## Crystals that contain magnesium: band gaps

The band gaps given here for 10 crystals that contain magnesium were obtained by calculation, using PBE as implemented in GPAW 26.7.0. All crystal structures in this set come from an earlier relaxation with PBEsol. The mean atomic mass needs no calculation. It is given by the formula of each crystal.

| crystal | mean atomic mass (u) | band gap (eV) |
|---|---|---|
| Mg2Hg4Te3S3 (P3m1) | 110.8 | 0.00 |
| Mg5HgTe5S (Cm) | 82.7 | 1.59 |
| MgZnSn2Se4 (Pm) | 80.4 | 0.54 |
| MgCd (Pmma) | 68.4 | 0.00 |
| MgCu2 (cubic Laves) | 50.5 | 0.00 |
| Mg10InPb (P-62m) | 47.1 | 0.00 |
| MgS (P6_3mc) | 28.2 | 3.49 |
| Mg2OsH6 (Fm-3m) | 27.2 | 3.36 |
| Mg2ZnO3 (P-3m1) | 27.0 | 3.07 |
| ScAlMgO4 (R3m) | 22.9 | 4.41 |

As a general tendency, the mean atomic mass is lower where the band gap is larger. Not every pair follows the trend. Mg5HgTe5S, whose band gap is larger than that of Mg10InPb (1.59 eV versus 0.00 eV), has a mean atomic mass of 82.7 u, which is higher than the 47.1 u found for Mg10InPb.